Calculations with PBE, run in VASP, supply the density and volume per atom of the 16 crystals of two elements in the table. The formula alone determines the mean atomic mass, so this column is not a calculated result.

```
crystal             mean atomic mass (u)  density (g/cm³)  volume per atom (Å³)
Mo3H (P6_3/mmc)                       72             9.18                  13.1
PtSe2 (rutile)                       118             8.72                  22.4
InBi (P4/nmm)                        162             8.60                  31.2
MoH2 (P6/mmm)                         33             7.87                   6.9
Cu2Sb3 (P6/mmm)                       98             5.79                  28.2
Sm3F2 (P4/mmm)                        98             5.71                  28.4
Nb3C2 (P6/mmm)                        61             5.70                  17.6
Sb2Se3 (R-3m)                         96             5.47                  29.2
SrBr3 (Cu3Au type)                    82             4.59                  29.6
SnS3 (Cu3Au type)                     54             4.55                  19.6
Tl2I5 (F-43m)                        149             3.66                  67.6
ScSi2 (I4/mmm)                        34             3.08                  18.2
ZrH5 (P3m1)                           16             2.88                   9.2
Be2S3 (Cmc2_1)                        23             2.25                  16.9
NaB (CsCl type)                       17             1.81                  15.5
NaH6 (P1)                              4             0.47                  14.7
```

NaH6 has the lowest density of the set and Mo3H the highest, with 0.47 g/cm³ and 9.18 g/cm³. The table shows a tendency for the density to increase along with the mean atomic mass. One exception involves Tl2I5 and MoH2. Although Tl2I5 has the higher mean atomic mass, with 149 u against 33 u, its density of 3.66 g/cm³ is lower than that of MoH2, 7.87 g/cm³. Although its atoms are heavier, Tl2I5 is less dense than MoH2. The reason is the volume per atom, which is 67.6 Å³ for Tl2I5 and 6.9 Å³ for MoH2. Another pair runs against the tendency. Although Cu2Sb3 shows the higher mean atomic mass (98 u, compared with 72 u for Mo3H), its density of 5.79 g/cm³ is lower than that of Mo3H (9.18 g/cm³). Cu2Sb3 has heavier atoms than Mo3H and is still the less dense crystal. Each atom occupies 28.2 Å³ on average, compared with 13.1 Å³, and this accounts for the difference.